This table covers 10 crystals of space group R3c. Its columns hold the band gaps, which we obtain from PBE calculations in FLEUR. Before these calculations, we relax the crystal structures with LDA. The formula gives the mean atomic mass directly, independent of the calculations.

| crystal | mean atomic mass (u) | band gap (eV) |
|---|---|---|
| ScAlO3 | 23.99 | 4.9 |
| YScO3 | 36.37 | 4.7 |
| AlGaO3 | 28.94 | 4.2 |
| LiNbO3 | 29.57 | 3.5 |
| GaBiO3 | 65.34 | 3.1 |
| GaInO3 | 46.51 | 2.0 |
| AlGaS3 | 38.58 | 1.8 |
| GaInS3 | 56.14 | 0.6 |
| TiRuO3 | 39.39 | 0.3 |
| TiIrO3 | 57.62 | 0.0 |

ScAlO3 has the largest band gap in the table, 4.9 eV, and TiIrO3 has the smallest band gap, 0.0 eV. Crystals with a larger band gap mostly have a lower mean atomic mass. GaBiO3 and TiRuO3 break the tendency. The band gap is larger for GaBiO3 (3.1 eV, against 0.3 eV), while the mean atomic mass is higher for GaBiO3 (65.34 u, against 39.39 u).